Table of distance to the site's neighbours and substitution energy for point defects in crystals that contain indium

The table lists the distance to the site's neighbours and substitution energy of 10 point defects in crystals that contain indium, calculated with PET-MAD-S 1.6+D3(BJ) in UPET.

| crystal | crystal structure | defect | mean distance to neighbours (Å) | substitution energy (eV) |
|---|---|---|---|---|
| In6AsP5 | Cm | Si-doped, cell of 24 atoms | 2.5293 | 1.7 |
| Y2ScInN4 | R3m | Al-doped, cell of 32 atoms | 2.2056 | -1.7 |
| GaInO3 | P6_3/mmc | Sn-doped, cell of 30 atoms | 2.0027 | 1.4 |
| GaIn3N4 | Cm | Ge-doped, +1.2% biaxial strain in the (001) plane, cell of 32 atoms | 1.9465 | 0.6 |
| InAs | Pa-3 | Zn-doped, cell of 32 atoms | 2.4864 | 0.4 |
| AlGaIn2Sb4 | Cm | Ge-doped, cell of 32 atoms | 2.6818 | 0.8 |
| Ga3InSe3S | P3m1 | Cd-doped, cell of 32 atoms | 2.5922 | 0.7 |
| In2AsP | P3m1 | Sn-doped, cell of 36 atoms | 2.5886 | 0.4 |
| LiIn2AgTe4 | I-4 | Na-doped, cell of 32 atoms | 2.9122 | 0.4 |
| Sc2Ga3InN6 | Pm | Al-doped, cell of 24 atoms | 2.0958 | -2.2 |

- At 1.7 eV, the substitution energy of Si-doped In6AsP5 is the highest in the set. Al-doped Sc2Ga3InN6 has the lowest, -2.2 eV.
- We see no clear trend linking the distance to the site's neighbours to the substitution energy in these data.
- The mean substitution energy is -1.1 eV over the 3 crystals that contain nitrogen and 0.8 eV over the others.

We treat the defects as neutral and take their energies for atoms exchanged with the pure elements.